**Zinc-doped crystals, with calculated substitution energy and density of states near the Fermi level**

The table below gives substitution energy and density of states near the Fermi level for 10 zinc-doped crystals, calculated with r2SCAN using VASP.

```
crystal,crystal structure,defect,substitution energy (eV),DOS within 0.4 eV of the Fermi level (states/eV per atom)
MgB2,P6/mmm,"Zn-doped, cell of 72 atoms",1.4,0.203
CdCu2SnTe2Se2,Fmm2,"Zn-doped, cell of 32 atoms",-0.2,0.210
TiAl6Mo,C2/m,"Zn-doped, cell of 24 atoms",0.3,0.268
LuInAu2,Heusler,"Zn-doped, cell of 32 atoms",0.8,0.322
WN,WC type,"Zn-doped, cell of 36 atoms",-1.1,0.429
MnAl2Si,P6_3/mmc,"Zn-doped, cell of 32 atoms",0.6,0.481
CaPt2,cubic Laves,"Zn-doped, cell of 24 atoms",0.4,0.524
Ti4As3,I-43d,"Zn-doped, cell of 28 atoms",1.7,0.686
Ti10Ga6C,P-31m,"Zn-doped, cell of 51 atoms",1.1,0.859
AuPt3,Cmmm,"Zn-doped, cell of 32 atoms",-1.8,1.020
```

- Zn-doped Ti4As3 has the highest substitution energy in the table, at 1.7 eV. The lowest substitution energy belongs to Zn-doped AuPt3, at -1.8 eV.
- Within this set, there is no clear link between density of states near the Fermi level and substitution energy.
- The 3 crystals that contain titanium have a mean substitution energy of 1.0 eV. The others have a mean of 0.0 eV.

The defects are neutral. Their energies are given for atoms exchanged with the pure elements.